## Change in volume per atom and maximum gap near the Fermi level of point defects in crystals that contain titanium

The table below lists the change in volume per atom and maximum gap near the Fermi level of 12 point defects in crystals that contain titanium, calculated with PBE in VASP.

```
crystal    crystal structure                                                             defect  change in volume (%)  max. gap near the Fermi level (eV)
TiVO3                    R3c                                         Zr-doped, cell of 40 atoms                  1.67                                 0.3
TiSiO4                  Cmmm                                          V-doped, cell of 24 atoms                 -1.08                                 0.4
TiHgN2                  P3m1                                          O-doped, cell of 36 atoms                  0.79                                 0.9
PbTiO3                  P4mm                                                             25% Ag                 -1.98                                 1.9
BaTi2PbO6               I4mm                                          F-doped, cell of 30 atoms                 -6.03                                 2.0
ZrTiSn2O6                R3m                                         In-doped, cell of 40 atoms                  0.43                                 2.0
HfTi3O8                P-4m2                                                           16.7% Nb                  1.63                                 2.2
HfTiPb2O6               Pmm2                                         La-doped, cell of 40 atoms                  8.97                                 2.3
BaTiO3                   R3m  K-doped, −1% biaxial strain in the (0001) plane, cell of 35 atoms                 -0.44                                 2.5
TiO2                    Pbcn                                          F-doped, cell of 24 atoms                  1.25                                 2.5
ZrHf2TiO8              P-42m                                          N-doped, cell of 24 atoms                  0.68                                 2.8
Zr2TiSiO8              I-4m2                                         Nb-doped, cell of 36 atoms                 -0.71                                 3.0
```

Of all the crystals listed, La-doped HfTiPb2O6 comes out with the largest change in volume per atom (8.97 %), while F-doped BaTi2PbO6 has the smallest (-6.03 %). The maximum gap near the Fermi level and the change in volume per atom vary largely independently of each other across the table. Splitting the table helps here: 3 crystals contain hafnium, with a mean change in volume per atom of 3.76 %, against -0.68 % for the others.